The table lists the mean nearest-neighbour distance, density and formation energy of 16 crystals that contain beryllium, which I calculated with PET-OMat-S in UPET. I list the mean atomic mass for reference. It comes from the formula, not from the calculations.

```
crystal,mean nearest-neighbour distance (Å),mean atomic mass (u),density (g/cm³),formation energy (eV/atom)
BeCd2HgSe4 (Pmm2),2.48,94,5.90,-0.51
ZnBeTeSe (R3m),2.43,70,4.99,-0.48
Be3HgSeS3 (P3m1),2.19,50,4.75,-0.67
Be3Pb3Se4S2 (P4mm),2.35,86,5.98,-0.27
Be2Os (P6_3/mmc),2.28,69,11.85,-0.29
MnBe3AgAu3 (R3),2.47,98,11.55,-0.04
BeSnS2 (P-4m2),2.31,48,3.65,-0.44
Ba2BeN2 (I4/mmm),2.02,62,4.92,-0.71
BeAlCo2 (Heusler),2.37,38,6.22,-0.43
Be12Co (I4/mmm),2.13,13,2.65,-0.07
Be12Ni (I4/mmm),2.14,13,2.61,-0.04
MnBe12 (I4/mmm),2.13,13,2.57,-0.09
BeSiN2 (Pna2_1),1.76,16,3.18,-1.29
Be3BiP (Pmm2),2.28,53,5.35,0.20
BeCu2GeTeSe3 (P1),2.35,72,5.39,-0.31
MnBe3CdAu3 (R3),2.47,98,11.25,-0.01
```

BeCd2HgSe4 has the largest mean nearest-neighbour distance in the table (2.48 Å), and BeSiN2 has the smallest mean nearest-neighbour distance (1.76 Å). Broadly, the mean atomic mass rises with the mean nearest-neighbour distance across the table, though not in every case. Compared with Be2Os, BeAlCo2 has a larger mean nearest-neighbour distance (2.37 Å against 2.28 Å) and still a mean atomic mass that is lower (38 u against 69 u). I find a further exception in Ba2BeN2 and BeSnS2. For Ba2BeN2 I get a mean nearest-neighbour distance of 2.02 Å and a mean atomic mass of 62 u, whereas BeSnS2, with the larger mean nearest-neighbour distance of 2.31 Å, has a mean atomic mass of 48 u, which is lower. The mean nearest-neighbour distance hardly separates Be3Pb3Se4S2 (2.35 Å) from BeAlCo2 (2.37 Å), but the mean atomic mass does, at 86 u and 38 u. These calculations do not show whether all of these crystals can be made, and some of them exist only on paper.